## Overview of bulk modulus and Poisson's ratio in crystals that contain phosphorus

Here you will find 8 crystals that contain phosphorus together with their bulk modulus and Poisson's ratio. Every value comes from a PET-OMAD-S+D3(BJ) calculation run in UPET. Calculations of this kind do not show whether all of these crystals can actually be made, and some of them exist only on paper.

```
crystal     structure  bulk modulus (GPa)  Poisson's ratio
NaCdP          P6_3mc                33.2           0.2654
AlInBiP            Pm                56.2           0.3450
Ga4In4As7P         Pm                64.2           0.2976
Ga4SbAs2P       P-42m                68.0           0.2673
Al5GaSb2P4         Cm                72.9           0.2981
AlIn3P4          Pmm2                74.2           0.3106
Al5InP6          P3m1                84.3           0.2969
AlP          wurtzite                86.1           0.2973
```

We see no clear connection between bulk modulus and Poisson's ratio across these crystals. If you sort by bulk modulus, AlP comes out on top with 86.1 GPa, while NaCdP sits at the bottom with 33.2 GPa. If you split the table, the 5 crystals that contain aluminium come to a mean bulk modulus of 74.7 GPa, compared with 55.1 GPa for the rest.